For 8 crystals that contain tellurium I ran PBEsol calculations in CP2K. The table shows the resulting band gaps. The crystal structures come from a prior LDA relaxation. I didn't compute the mean atomic mass. It is simply worked out from the formula.

```
crystal         structure  mean atomic mass (u)  band gap (eV)
Cu2TeSe              P3m1                    83            0.0
GaAgTeO               R3m                    80            0.0
Ge5Te4S                Cm                    91            0.3
Zn8Cd2Te5Se4S          Pm                    87            0.4
Zn8Cd2Te3Se4S3         Pm                    77            0.6
BaCuTeF            P4/nmm                    87            0.6
ZnCd5Te6             P3m1                   116            0.7
Zn8Cd2TeSe4S5          Pm                    68            0.9
```

Taking only the 4 crystals that contain cadmium, the average band gap is 0.7 eV. The remaining crystals average 0.2 eV. I can't see any clear relation between the band gap and the mean atomic mass in this table.

Band gaps calculated with PBEsol are usually smaller than measured ones.